### Films with (110) faces: calculated ionisation energy and minimum direct gap

The ionisation energy and minimum direct gap of 16 films with (110) faces were obtained from PBE calculations performed with VASP and are collected in the table. All structures had been relaxed previously, using PBEsol.

```
crystal         crystal structure                   film  ionisation energy (eV)  minimum direct gap (eV)
SrF2(110)                fluorite                 14.3 Å                   6.451                      5.5
NaLiCl2(110)               P4/mmm                  5.4 Å                   6.935                      5.4
CsCl(110)               rock salt                 12.2 Å                   5.486                      4.2
ZrO2(110)                I4_1/amd                  7.1 Å                   5.861                      3.3
TiO2(110)                       –  8 Å, O at the surface                   6.930                      2.6
ZnS(110)              zinc blende                 13.3 Å                   6.013                      2.4
SiC(110)              zinc blende        9.2 Å, H-capped                   5.105                      2.0
ZnTe(110)             zinc blende                 17.2 Å                   5.085                      1.6
CdS(110)              zinc blende                 12.4 Å                   5.963                      1.6
InN(110)              zinc blende                  3.5 Å                   5.402                      1.2
SnSeS(110)                   Imma                  5.3 Å                   5.642                      1.1
ZnGeP2(110)                 I-42d                  7.7 Å                   5.275                      1.1
InSb(110)             zinc blende                  6.9 Å                   4.549                      0.8
Sb4Te3Se3(110)                P-1                  7.0 Å                   4.866                      0.7
HgTe(110)             zinc blende                 11.5 Å                   4.792                      0.4
Sn(110)                   diamond       11.5 Å, H-capped                   4.448                      0.4
```

Where the minimum direct gap is larger, the ionisation energy is mostly higher too. A departure from this tendency is seen for SiC(110) and SnSeS(110). Although the minimum direct gap of SiC(110) (2.0 eV) is larger than that of SnSeS(110) (1.1 eV), its ionisation energy is lower, at 5.105 eV against 5.642 eV. For CsCl(110) relative to ZnS(110), too, the tendency is not observed. With 4.2 eV against 2.4 eV, the minimum direct gap of CsCl(110) is larger, whereas its ionisation energy of 5.486 eV is lower than the value of 6.013 eV found for ZnS(110).